**Films that contain tantalum, calculated density of states near the Fermi level and mean nearest-neighbour distance**

For 11 films that contain tantalum, the density of states near the Fermi level and mean nearest-neighbour distance below were calculated with PBE using VASP.

| crystal | crystal structure | film | DOS within 0.2 eV of the Fermi level (states/eV per atom) | mean nearest-neighbour distance (Å) |
|---|---|---|---|---|
| TiTaN(100) | Cmmm | 14.0 Å | 0.7 | 2.085 |
| TaN(10-10) | P-62m | 7.5 Å | 0.4 | 2.095 |
| TaC(11-20) | WC type | 6.1 Å | 0.5 | 2.123 |
| TiTaC2(110) | P4/mmm | 11.0 Å | 0.3 | 2.132 |
| ZrTaC2(110) | P4/mmm | 9.2 Å | 0.2 | 2.215 |
| Ta2WSi6(001) | C222 | 13.1 Å | 0.6 | 2.551 |
| Ta2Si(101) | I4/mcm | 7.9 Å | 0.8 | 2.585 |
| TaNb3Ru4(010) | Cmmm | 6.0 Å | 1.2 | 2.620 |
| TaNbTc2(110) | – | 9 Å, Ta at the surface | 0.8 | 2.676 |
| Ta3Nb2W5(100) | – | 8 Å, Nb at the surface | 1.1 | 2.695 |
| TiTaMo2(010) | – | 9 Å, Ti at the surface | 1.2 | 2.716 |

The density of states near the Fermi level averages 0.3 states/eV per atom among the 3 crystals that contain carbon and 0.8 states/eV per atom among the others. As a rule, the density of states near the Fermi level is higher where the mean nearest-neighbour distance is larger. ZrTaC2(110) is an exception: its mean nearest-neighbour distance is larger than that of TiTaN(100) (2.215 Å against 2.085 Å), yet its density of states near the Fermi level is lower (0.2 states/eV per atom against 0.7 states/eV per atom).